We start with 15 crystals that contain indium. Their volume per atom, band gap and density were calculated with r2SCAN in VASP 6.6.1, and the table shows the results. Do not mistake the mean atomic mass for a computed property, because it comes straight from the formula of each crystal.

| crystal | structure | volume per atom (Å³) | mean atomic mass (u) | band gap (eV) | density (g/cm³) |
|---|---|---|---|---|---|
| AlIn5Sb6 | P3m1 | 34.207 | 111.0 | 0.26 | 5.387 |
| GaIn4Sb5 | Imm2 | 33.902 | 113.8 | 0.00 | 5.573 |
| GaIn2Te3 | C2/m | 28.742 | 113.7 | 0.00 | 6.569 |
| Al2In5Sb2P5 | R3m | 26.659 | 73.3 | 0.00 | 4.567 |
| In2CdS4 | Ama2 | 26.246 | 67.2 | 1.48 | 4.251 |
| BaIn2AgIr | I4mm | 25.373 | 133.4 | 0.00 | 8.731 |
| In2SeS4 | I4/m | 24.755 | 62.4 | 2.09 | 4.186 |
| ZrInFeCo | F-43m | 15.020 | 80.2 | 0.00 | 8.867 |
| GaIn3N4 | P-4m2 | 14.509 | 58.8 | 0.19 | 6.727 |
| LaYIn2O6 | P4/mmm | 13.930 | 55.3 | 2.10 | 6.598 |
| Al2InNi3 | P-3m1 | 12.967 | 57.5 | 0.00 | 7.360 |
| InAlN2 | P2/m | 10.535 | 42.5 | 2.22 | 6.691 |
| Ga4InN5 | R-3m | 10.065 | 46.4 | 1.00 | 7.651 |
| Al3In2N5 | R-3m | 9.994 | 38.1 | 2.92 | 6.324 |
| Li3In2CoO6 | C2/m | 9.989 | 33.8 | 2.19 | 5.616 |

A higher mean atomic mass and a smaller band gap tend to go together in these crystals, even if not every crystal fits the pattern. Not every pair follows this pattern. Compare AlIn5Sb6 and Al2InNi3: AlIn5Sb6 has the higher mean atomic mass, 111.0 u to 57.5 u, and still its band gap, 0.26 eV, is larger than the 0.00 eV of Al2InNi3.